## Maximum atomic spin moment and maximum gap near the Fermi level for point defects in crystals that contain magnesium

The data set covers 14 point defects in crystals that contain magnesium. For each crystal it gives maximum atomic spin moment and maximum gap near the Fermi level, calculated with r2SCAN using VASP 6.6.1. The structures used here come from an earlier relaxation with PBE.

```json
[
  {"crystal": "Mg2B2O5", "crystal structure": "P-1", "defect": "12.5% Ga", "max. spin moment of an atom (μB)": 0.47, "max. gap near the Fermi level (eV)": 3.15},
  {"crystal": "MgO", "crystal structure": "wurtzite", "defect": "Mg vacancy, cell of 35 atoms", "max. spin moment of an atom (μB)": 0.36, "max. gap near the Fermi level (eV)": 3.59},
  {"crystal": "MgV2O6", "crystal structure": "C2/m", "defect": "O vacancy (3-fold site), cell of 26 atoms", "max. spin moment of an atom (μB)": 1.41, "max. gap near the Fermi level (eV)": 2.30},
  {"crystal": "MgCu2O4", "crystal structure": "I4_1/a", "defect": "Cu-on-Mg antisite, cell of 28 atoms", "max. spin moment of an atom (μB)": 0.64, "max. gap near the Fermi level (eV)": 0.20},
  {"crystal": "Mg3ZnF8", "crystal structure": "Pmmm", "defect": "Ag-doped, cell of 36 atoms", "max. spin moment of an atom (μB)": 0.64, "max. gap near the Fermi level (eV)": 3.94},
  {"crystal": "Mg3Zn2O5", "crystal structure": "C2/m", "defect": "Zn vacancy, cell of 29 atoms", "max. spin moment of an atom (μB)": 0.24, "max. gap near the Fermi level (eV)": 3.32},
  {"crystal": "Mg3P2", "crystal structure": "Ia-3", "defect": "P vacancy (site 2 of 2), cell of 39 atoms", "max. spin moment of an atom (μB)": 0.03, "max. gap near the Fermi level (eV)": 1.33},
  {"crystal": "LiMgH3", "crystal structure": "R3c", "defect": "Li-on-Mg antisite, cell of 70 atoms", "max. spin moment of an atom (μB)": 0.05, "max. gap near the Fermi level (eV)": 4.47},
  {"crystal": "MgScGaO4", "crystal structure": "R3m", "defect": "Mg-on-Ga antisite, cell of 28 atoms", "max. spin moment of an atom (μB)": 0.28, "max. gap near the Fermi level (eV)": 3.73},
  {"crystal": "MgZn2O3", "crystal structure": "P6_3mc", "defect": "Zn vacancy (site 1 of 2), cell of 35 atoms", "max. spin moment of an atom (μB)": 0.35, "max. gap near the Fermi level (eV)": 1.74},
  {"crystal": "MgCl2", "crystal structure": "P4_2/mnm", "defect": "Te-doped, −1% biaxial strain in the (001) plane, cell of 24 atoms", "max. spin moment of an atom (μB)": 0.49, "max. gap near the Fermi level (eV)": 2.70},
  {"crystal": "Mg2ZnO3", "crystal structure": "P-3m1", "defect": "Zn vacancy, cell of 23 atoms", "max. spin moment of an atom (μB)": 0.21, "max. gap near the Fermi level (eV)": 3.89},
  {"crystal": "MgSiO3", "crystal structure": "R32", "defect": "Mg vacancy, cell of 39 atoms", "max. spin moment of an atom (μB)": 0.34, "max. gap near the Fermi level (eV)": 5.04},
  {"crystal": "KMgF3", "crystal structure": "cubic perovskite", "defect": "Cu-doped, cell of 35 atoms", "max. spin moment of an atom (μB)": 0.79, "max. gap near the Fermi level (eV)": 4.92}
]
```

The maximum atomic spin moment ranges from 0.03 μB for the P vacancy in Mg3P2 to 1.41 μB for the O vacancy in MgV2O6. In this table, maximum atomic spin moment and maximum gap near the Fermi level show no clear relation.